**Formation energy, mean nearest-neighbour distance and basal-plane product of resistivity and mean free path in a set of crystals that contain aluminium**

The following table contains calculated values: the formation energy, mean nearest-neighbour distance and basal-plane product of resistivity and mean free path of 13 crystals that contain aluminium, obtained with PBEsol in GPAW. Unlike the other columns, the mean atomic mass is not calculated but taken from the formula.

| crystal | formation energy (eV/atom) | mean atomic mass (u) | mean nearest-neighbour distance (Å) | basal-plane product of resistivity and mean free path (×10⁻¹⁶ Ω m²) |
|---|---|---|---|---|
| AlCu (R-3m) | -0.1188 | 45 | 2.583 | 6.8 |
| AlGaNi2 (P4/mmm) | -0.5475 | 54 | 2.487 | 7.1 |
| AlAg (R-3m) | -0.0729 | 67 | 2.770 | 7.4 |
| ZrAlC2 (R-3m) | -0.0859 | 36 | 2.229 | 7.4 |
| AlCu2Ag (P4mm) | -0.0829 | 65 | 2.544 | 8.2 |
| Al2CuRh (P3m1) | -0.2011 | 55 | 2.511 | 8.4 |
| Al3Cu2 (P-3m1) | -0.1705 | 42 | 2.461 | 12.2 |
| AlAg (WC type) | -0.0823 | 67 | 2.764 | 13.0 |
| AlNiRu (P3m1) | -0.1571 | 62 | 2.505 | 13.6 |
| AlGaCo2 (P4/mmm) | -0.4648 | 54 | 2.462 | 14.7 |
| Al2Mo (P4/mmm) | -0.0208 | 50 | 2.647 | 15.1 |
| Al4Co (I4/m) | -0.1662 | 33 | 2.644 | 15.4 |
| SrAl2Ge2 (P-3m1) | -0.4035 | 57 | 2.679 | 65.0 |

The basal-plane product of resistivity and mean free path is largest for SrAl2Ge2, at 65.0 ×10⁻¹⁶ Ω m², and smallest for AlCu, at 6.8 ×10⁻¹⁶ Ω m². In this table, the mean nearest-neighbour distance and the basal-plane product of resistivity and mean free path show no clear relation.